The table lists the volume per atom, minimum direct gap and density of 19 crystals that contain titanium, calculated with r2SCAN+rVV10 in VASP. The mean atomic mass column is derived from each formula rather than computed.

| crystal | structure | volume per atom (Å³) | minimum direct gap (eV) | mean atomic mass (u) | density (g/cm³) |
|---|---|---|---|---|---|
| CdTiO3 | Pna2_1 | 10.984 | 2.662 | 41.7 | 6.30 |
| LaTiNO2 | I2_12_12_1 | 12.223 | 1.660 | 46.6 | 6.32 |
| MgTiO3 | R3m | 11.628 | 3.692 | 24.0 | 3.43 |
| TiO2 | P4_2/nmc | 9.729 | 2.854 | 26.6 | 4.54 |
| TiO2 | Pbcn | 10.204 | 3.001 | 26.6 | 4.33 |
| HfTiS4 | P2/m | 20.754 | 0.728 | 59.1 | 4.73 |
| Hf2TiS6 | P-31m | 21.297 | 1.334 | 66.4 | 5.17 |
| TiBrN | Pmmn | 18.249 | 0.924 | 47.3 | 4.30 |
| MgTiO3 | P4mm | 12.196 | 3.627 | 24.0 | 3.27 |
| SrTi2PbO6 | P4/mmm | 11.976 | 2.433 | 48.7 | 6.75 |
| TiSnSe4 | P-3m1 | 24.371 | 0.413 | 80.4 | 5.48 |
| TiSnS4 | P-6m2 | 21.096 | 0.664 | 49.1 | 3.87 |
| BaTi2PbO6 | Amm2 | 12.614 | 2.683 | 53.6 | 7.06 |
| TiS2 | R-3m | 21.140 | 0.629 | 37.3 | 2.93 |
| Y2Ti2O7 | Fd-3m | 11.655 | 3.270 | 35.0 | 4.99 |
| SrTiO3 | R3m | 11.917 | 2.639 | 36.7 | 5.11 |
| BaCaTi2O6 | Amm2 | 12.191 | 2.721 | 36.9 | 5.03 |
| TiPt2S6 | P-31m | 19.666 | 1.035 | 70.0 | 5.91 |
| HfTiO4 | F-43m | 26.890 | 4.596 | 48.4 | 2.99 |

Where the mean atomic mass is higher, the minimum direct gap is usually smaller. The tendency fails for BaTi2PbO6 and TiS2. Although BaTi2PbO6 has the higher mean atomic mass, 53.6 u against 37.3 u, its minimum direct gap of 2.683 eV is larger than the 0.629 eV of TiS2. HfTiO4 has the largest minimum direct gap, 4.596 eV, while TiSnSe4 has the smallest, 0.413 eV. Of the crystals listed, 12 contain oxygen. Their mean minimum direct gap is 2.986 eV, while that of the others is 0.818 eV.

Some of these crystals exist only on paper, and calculations of this kind do not show which can be made.